The following table gives calculated values of lattice thermal conductivity at 300 K and Young's modulus for 13 crystals that contain silicon. The calculations were carried out in UPET 0.3.1 at the PET-OMat-S level.

\begin{tabular}{lrrr}
\hline
crystal & structure & lattice thermal conductivity at 300 K (W/(m K)) & Young's modulus (GPa) \\
\hline
HfPtSi & half-Heusler & 22.8 & 196 \\
Si3N4 & P6\_3/m & 153.2 & 302 \\
Si7Sn & P-4m2 & 36.5 & 122 \\
Si3Ge & P3m1 & 64.7 & 136 \\
TiSiO4 & I-4m2 & 18.3 & 232 \\
Si7Ge & P-43m & 62.9 & 143 \\
Si7Ge & P-4m2 & 61.2 & 143 \\
SiO2 & P3\_221 & 5.6 & 96 \\
HfNiSi & half-Heusler & 31.9 & 236 \\
SiGe2Pb3 & P3m1 & 7.5 & 60 \\
Ag2SiTe3 & Cmc2\_1 & 0.5 & 34 \\
SiC & P6\_3mc & 321.9 & 431 \\
SiC3 & P-4m2 & 185.1 & 557 \\
\hline
\end{tabular}

Of all the crystals listed, SiC shows the highest lattice thermal conductivity at 300 K (321.9 W/(m K)) and Ag2SiTe3 the lowest (0.5 W/(m K)). As a rule, though not without exceptions, the crystals with a higher Young's modulus are also those with a higher lattice thermal conductivity at 300 K. One pair that departs from this trend is TiSiO4 and Si3Ge. Although the Young's modulus of TiSiO4 is higher (232 GPa compared with 136 GPa), its lattice thermal conductivity at 300 K of 18.3 W/(m K) is lower than the 64.7 W/(m K) found for Si3Ge.